Density of states near the Fermi level and mean nearest-neighbour distance of crystals of three elements

For 18 crystals of three elements, the density of states near the Fermi level and mean nearest-neighbour distance below were calculated with PBE using CP2K 2026.2.

| crystal | structure | DOS within 0.2 eV of the Fermi level (states/eV per atom) | mean nearest-neighbour distance (Å) |
|---|---|---|---|
| Si3GeSn | R3m | 0.04 | 2.44 |
| ZnAlIn | P4mm | 0.38 | 2.73 |
| Si3Pb4C | P3m1 | 0.23 | 2.50 |
| IrRuSi2 | Pmn2_1 | 0.33 | 2.44 |
| TaNb2C3 | Cm | 0.82 | 2.26 |
| Ti2CoCu | Pm | 1.00 | 2.56 |
| TaBiSe4 | Cm | 0.30 | 2.64 |
| Cs2TaCl6 | Fm-3m | 1.01 | 2.72 |
| ZrNb3C4 | R-3m | 0.34 | 2.27 |
| NiIrSi4 | R-3m | 0.23 | 2.38 |
| PdRuGe | half-Heusler | 0.81 | 2.52 |
| BaReO3 | P6_3/mmc | 0.49 | 2.20 |
| Pd4Si3Ge | Pm | 0.26 | 2.47 |
| VRuSi | half-Heusler | 1.50 | 2.48 |
| Ti2Al5Ni | P2 | 0.63 | 2.70 |
| Nb2GeC | R-3m | 0.62 | 2.36 |
| CoPtGe2 | Pmc2_1 | 0.27 | 2.41 |
| Hf4CN3 | R-3m | 0.27 | 2.27 |

The highest density of states near the Fermi level belongs to VRuSi (1.50 states/eV per atom), the lowest density of states near the Fermi level to Si3GeSn (0.04 states/eV per atom). Across these crystals, density of states near the Fermi level and mean nearest-neighbour distance vary without a clear connection. Averaged over the 3 crystals that contain ruthenium, the density of states near the Fermi level is 0.88 states/eV per atom. Over the others it is 0.46 states/eV per atom.